The table lists the density of states near the Fermi level and work function of 8 films with (001) faces, calculated with PBE in CP2K. All calculations start from geometries previously relaxed with PBEsol.

| crystal | crystal structure | film | DOS within 0.2 eV of the Fermi level (states/eV per atom) | work function (eV) |
|---|---|---|---|---|
| AlPt(001) | P2_13 | 9.7 Å | 0.320 | 4.554 |
| Hf2TiC3(001) | Immm | 14.3 Å | 0.268 | 3.386 |
| AlGaCo(001) | – | 8 Å, Ga at the surface | 0.417 | 4.132 |
| HfC(001) | rock salt | 18.4 Å | 0.122 | 4.042 |
| GaAu(001) | Pnma | 12.7 Å | 0.341 | 4.285 |
| IrSi(001) | Pnma | 9.4 Å | 0.539 | 4.802 |
| HfSi2(001) | Cmcm | 7.3 Å | 0.353 | 4.419 |
| Pt2W5Si5Ge3(001) | – | 12 Å, Pt at the surface | 0.570 | 5.050 |

As a rule, though not without exception, the crystals with a higher density of states near the Fermi level also show a larger work function. The tendency does not hold for AlGaCo(001) compared with AlPt(001). Although the density of states near the Fermi level of AlGaCo(001) is higher, 0.417 states/eV per atom as opposed to 0.320 states/eV per atom, its work function of 4.132 eV is smaller than the 4.554 eV of AlPt(001). Of the crystals listed, 3 contain silicon. Their mean density of states near the Fermi level is 0.487 states/eV per atom, while that of the others is 0.294 states/eV per atom.